# Distance to the site's neighbours and maximum gap near the Fermi level of point defects in crystals that contain sulfur

PBE+D3(BJ) calculations in CP2K give the distance to the site's neighbours and maximum gap near the Fermi level of the 10 point defects in crystals that contain sulfur listed here.

| crystal | crystal structure | defect | mean distance to neighbours (Å) | max. gap near the Fermi level (eV) |
|---|---|---|---|---|
| In2SeS | P-6m2 | 6.25% Cd | 2.62 | 0.42 |
| Cu10Hg2Sb4S13 | I-42m | Ca-doped, cell of 29 atoms | 2.72 | 0.29 |
| Zn6SeS5 | P3m1 | Al-doped, cell of 36 atoms | 2.29 | 1.29 |
| BiSb3Te5S | R3m | As-doped, cell of 40 atoms | 2.79 | 0.25 |
| Mg2SO | P4/mmm | Cl-doped, +0.5% biaxial strain in the (001) plane, cell of 32 atoms | 2.47 | 2.81 |
| Zn4Se3S | Cm | 8.33% As | 2.41 | 1.26 |
| Zn5CdS6 | R3m | 20% Al | 2.32 | 1.50 |
| NaS | Cmcm | 25% Ca, +1.5% biaxial strain in the (11-20) plane | 2.90 | 0.55 |
| CaLi2GeSO3 | Cm | Sb-doped, cell of 32 atoms | 2.01 | 1.74 |
| SnS2 | P6_3mc | 6.25% Cl | 2.78 | 0.74 |

The largest maximum gap near the Fermi level in the table belongs to Cl-doped Mg2SO, 2.81 eV, the smallest to As-doped BiSb3Te5S, 0.25 eV. The distance to the site's neighbours mostly falls as the maximum gap near the Fermi level rises: a larger maximum gap near the Fermi level tends to mean a smaller distance to the site's neighbours. Against this tendency, Cl-doped Mg2SO has a larger maximum gap near the Fermi level than Al-doped Zn6SeS5 (2.81 eV against 1.29 eV) and yet a larger distance to the site's neighbours (2.47 Å against 2.29 Å).